Tabulated minimum direct gap, electron affinity and ionisation energy of films that contain zinc

Calculations with revTPSS, carried out in VASP, provide the minimum direct gap, electron affinity and ionisation energy of the 14 films that contain zinc listed below. All crystal structures had been relaxed with PBEsol before the present calculations were made.

```
crystal                crystal structure                     film  minimum direct gap (eV)  electron affinity (eV)  ionisation energy (eV)
ZnS(11-20)                      wurtzite                   11.3 Å                    2.812                    3.34                     6.2
Zn2SeS(11-20)                       P3m1                    7.8 Å                    2.687                    3.36                     6.0
Zn3Cd2Se2S3(11-20)                   R3m                    8.0 Å                    2.220                    3.81                     6.0
ZnSn2O5(001)                        Cmcm                    5.1 Å                    0.267                    5.76                     6.0
Zn5Se3S2(110)                          –   10 Å, S at the surface                    2.016                    3.74                     5.8
ZnSe(110)                              –  10 Å, Se at the surface                    2.056                    3.65                     5.7
ZnBe3Cd2Te3Se3(10-10)               P31m                    6.1 Å                    2.293                    3.50                     5.7
Zn2TeS(11-20)                        R3m                    8.1 Å                    2.086                    3.43                     5.5
Zn2SeO(110)                            –    8 Å, O at the surface                    0.681                    4.69                     5.4
Zn5Se3O2(110)                          –   10 Å, O at the surface                    0.596                    4.62                     5.2
Zn2TeSe(110)                           –   8 Å, Te at the surface                    1.890                    3.16                     5.1
MgZnO2(001)                            –   8 Å, Zn at the surface                    2.683                    3.44                     4.9
BaZnSO(100)                         Cmcm                    9.8 Å                    2.253                    2.28                     4.5
Ba2ZnO3(001)                        C2/c                    6.2 Å                    2.431                    1.61                     4.0
```

At 5.76 eV, the electron affinity of ZnSn2O5(001) is the largest in this set. That of Ba2ZnO3(001), at 1.61 eV, is the smallest. As a rule, though not without exceptions, the crystals with the larger electron affinity are those with the smaller minimum direct gap. One exception is ZnBe3Cd2Te3Se3(10-10), compared with Zn2TeSe(110). Although the electron affinity of ZnBe3Cd2Te3Se3(10-10) is larger (3.50 eV against 3.16 eV), its minimum direct gap (2.293 eV) is larger than that of Zn2TeSe(110) (1.890 eV). The comparison of ZnS(11-20) with Ba2ZnO3(001) also runs counter to the tendency, since ZnS(11-20) has a larger electron affinity than Ba2ZnO3(001), 3.34 eV against 1.61 eV, but its minimum direct gap of 2.812 eV is larger than the 2.431 eV found for Ba2ZnO3(001).